### Lattice parameter a, density and formation energy across a set of crystals of space group Pmm2 that contain tellurium

Using rVV10 in the unnamed code, lattice parameter a, density and formation energy were calculated for 12 crystals of space group Pmm2 that contain tellurium, and the table gives the results.

| crystal | a (Å) | density (g/cm³) | formation energy (eV/atom) |
|---|---|---|---|
| WTe3O12 | 3.80 | 6.4 | -0.9974 |
| Cd4Te2SeS | 4.31 | 6.3 | -0.3704 |
| TiNbMo2Te8 | 3.67 | 6.9 | -0.2901 |
| TiTaMo2Te8 | 3.67 | 7.3 | -0.2589 |
| TiWMo2Te8 | 3.63 | 7.4 | -0.1924 |
| TiPtMo2Te8 | 3.67 | 7.5 | -0.1797 |
| TiReMo2Te8 | 3.66 | 7.5 | -0.1475 |
| TlSbTeSe | 4.43 | 7.1 | -0.1443 |
| WMo3Te8 | 3.60 | 7.8 | -0.1285 |
| PtMo3Te8 | 3.61 | 7.7 | -0.0963 |
| ReMo3Te8 | 3.56 | 7.8 | -0.0734 |
| Mo3SnTe8 | 3.66 | 7.0 | -0.0292 |

Looking at the lattice parameter a alone, the range runs from 3.56 Å for ReMo3Te8 to 4.43 Å for TlSbTeSe. The lattice parameter a and the density tend to move in opposite directions: a crystal whose lattice parameter a is larger usually has a lower density. TiPtMo2Te8 runs against this: its lattice parameter a is larger than that of Mo3SnTe8 (3.67 Å against 3.66 Å), yet its density, 7.5 g/cm³, is higher than the 7.0 g/cm³ of Mo3SnTe8. For the 9 crystals that contain molybdenum, the mean lattice parameter a comes to 3.64 Å. The other crystals give a mean of 4.18 Å.